Calculated work function and density of states near the Fermi level for films that contain silver

For 13 films that contain silver, the table gives the work function and density of states near the Fermi level as calculated with PBEsol in GPAW 26.7.0.

| crystal | crystal structure | film | work function (eV) | DOS within 0.2 eV of the Fermi level (states/eV per atom) |
|---|---|---|---|---|
| CaLaMg2Ag4(110) | – | 10 Å, Ca at the surface | 2.89 | 0.58 |
| CaAg(001) | Cmcm | 9.1 Å | 3.21 | 0.56 |
| KAgMo2C2(11-20) | P-6m2 | 4.7 Å | 3.22 | 0.46 |
| Lu2ScAg3(110) | – | 7 Å, Lu at the surface | 3.65 | 0.91 |
| Mg2AgAu(110) | – | 9 Å, Ag at the surface | 4.05 | 0.38 |
| ScZnAg2(110) | – | 10 Å, Zn at the surface | 4.18 | 0.52 |
| Al5NiAg2(110) | Pmm2 | 7.0 Å | 4.36 | 0.30 |
| AgSbTe2(11-20) | R-3m | 8.6 Å | 4.39 | 0.18 |
| Al3CuAg(11-20) | P3m1 | 8.4 Å | 4.52 | 0.33 |
| Ag2Mo3(001) | – | 8 Å, Ag at the surface | 4.59 | 0.97 |
| Ni2AgMo3(110) | – | 11 Å, Ag at the surface | 4.79 | 0.80 |
| AgRu3(110) | P4/mmm | 5.7 Å | 4.82 | 1.42 |
| AgPd(111) | – | 9 Å, Pd at the surface | 5.25 | 0.54 |

The density of states near the Fermi level says little about the work function in this set of crystals. The density of states near the Fermi level ranges from 0.18 states/eV per atom for AgSbTe2(11-20) to 1.42 states/eV per atom for AgRu3(110).